Here we have 7 crystals that contain copper. Their band gaps were computed with r2SCANh, using VASP. The crystal structures had been relaxed beforehand, using r2SCAN. The mean atomic mass simply comes from the formula and is not an output of the calculations.

\begin{tabular}{lrr}
\hline
crystal & mean atomic mass (u) & band gap (eV) \\
\hline
AlCuO2 (P6\_3/mmc) & 30.63 & 3.2 \\
YCuS2 (P-4m2) & 54.14 & 2.3 \\
ScCuS2 (P-4m2) & 43.16 & 2.2 \\
VCu3O4 (I-42m) & 38.20 & 1.3 \\
Ga2CuAsS2 (I-4m2) & 57.01 & 1.0 \\
CuInS2 (Aem2) & 60.62 & 0.4 \\
Ga2CuSbS2 (I-4m2) & 64.81 & 0.3 \\
\hline
\end{tabular}

At one end of the band gap range we find AlCuO2 with 3.2 eV, and at the other end Ga2CuSbS2 with 0.3 eV. The band gap and the mean atomic mass tend to move in opposite directions: where the band gap is larger, the mean atomic mass is mostly lower. The tendency does not hold for YCuS2 and VCu3O4. The band gap is 2.3 eV for YCuS2 and 1.3 eV for VCu3O4, while the mean atomic mass is 54.14 u and 38.20 u respectively, so the mean atomic mass of YCuS2 is higher.